The table below lists the mean nearest-neighbour distance, density and minimum direct gap of 8 crystals of two elements. All values were calculated with LDA in CP2K 2026.2.

```
crystal         mean nearest-neighbour distance (Å)  density (g/cm³)  minimum direct gap (eV)
PbS (P6_3/mmc)                                 2.81             6.63                      1.1
MoTe2 (R3m)                                    2.71             7.81                      1.1
MgSe2 (Pa-3)                                   2.49             4.61                      1.7
SiSn (C2/m)                                    2.45             4.75                      0.6
Si5Sn3 (P-43m)                                 2.44             4.27                      0.6
Si5Ge3 (P-43m)                                 2.35             3.66                      0.4
HgF (I4/mmm)                                   2.16            10.65                      2.4
SnC (P6_3mc)                                   2.14             7.13                      2.3
```

Of all the crystals listed, HgF has the highest density, at 10.65 g/cm³. The lowest value belongs to Si5Ge3, at 3.66 g/cm³. Crystals with a larger minimum direct gap mostly have a higher density as well, though this is a tendency and not a strict rule. The trend does not hold for MgSe2 and PbS. The minimum direct gap is 1.7 eV for MgSe2 and 1.1 eV for PbS, while the density is 4.61 g/cm³ and 6.63 g/cm³ respectively, so the density of MgSe2 is lower. If we separate out the 3 crystals that contain silicon, their mean density comes to 4.23 g/cm³, against 7.37 g/cm³ for the rest.